**Ionisation energy, band gap and electron affinity of sheets that contain oxygen**

Using VASP and optB86b-vdW, we calculated the ionisation energy, band gap and electron affinity of 9 sheets that contain oxygen, and the table that follows lists them for each crystal. All calculations start from structures that were relaxed with PBE+D3(BJ) in a previous step.

| crystal | form | ionisation energy (eV) | band gap (eV) | electron affinity (eV) |
|---|---|---|---|---|
| AgNO2 | 3 layers | 6.648 | 0.72 | 5.92 |
| Bi2S2O | 2 layers | 5.177 | 0.65 | 4.55 |
| ZnWO4 | 2 layers | 7.784 | 3.38 | 4.40 |
| SnPbO2 | 4 layers | 4.921 | 0.85 | 4.07 |
| SnO | 3 layers | 4.467 | 0.53 | 3.94 |
| Tl2O | 2 layers | 4.894 | 1.00 | 3.90 |
| LaIO | single layer | 6.674 | 3.40 | 3.28 |
| MgH2O2 | single layer | 4.638 | 2.96 | 1.68 |
| CaH2O2 | 2 layers | 4.957 | 3.41 | 1.55 |

There is a general tendency in the table for the band gap to decrease as the electron affinity increases. You can see an exception in AgNO2 and SnO: AgNO2 has the larger electron affinity of the two, 5.92 eV compared with 3.94 eV, and still its band gap (0.72 eV) is larger than that of SnO (0.53 eV). Of all the crystals here, CaH2O2 has the largest band gap (3.41 eV), while SnO has the smallest (0.53 eV).